# Calculated densities of states near the Fermi level of crystals of three elements

We calculate the densities of states near the Fermi level of 12 crystals of three elements. We use PBE and run the calculations in FLEUR. The table below shows the results. The formula fixes the mean atomic mass. The calculations do not produce it.

| crystal | structure | mean atomic mass (u) | DOS within 0.2 eV of the Fermi level (states/eV per atom) |
|---|---|---|---|
| In2SbAs3 | P-6m2 | 96.03 | 0.470 |
| AlNiCu | I-4m2 | 49.74 | 0.559 |
| NbSeO | Cmmm | 62.63 | 0.542 |
| Y2Zr3Al3 | Amm2 | 66.55 | 0.843 |
| Sr2CrO4 | I4/mmm | 41.60 | 0.395 |
| TaAl6W | C2/m | 65.84 | 0.405 |
| Mo6SnPb | Pm-3 | 112.70 | 0.621 |
| Ca3GeAs | Pm-3m | 53.56 | 0.937 |
| WSiC2 | P6_3mc | 58.99 | 0.366 |
| ZrWN2 | P6_3/mmc | 75.77 | 0.479 |
| Al4CoCu | P4/mmm | 38.40 | 0.504 |
| Ca3GeN | Pm-3m | 41.37 | 0.758 |

WSiC2 shows the lowest density of states near the Fermi level, 0.366 states/eV per atom. Ca3GeAs shows the highest, 0.937 states/eV per atom. Compare the density of states near the Fermi level with the mean atomic mass. No clear trend links them in this set. The mean density of states near the Fermi level is 0.417 states/eV per atom for the 3 crystals that contain tungsten and 0.625 states/eV per atom for all others.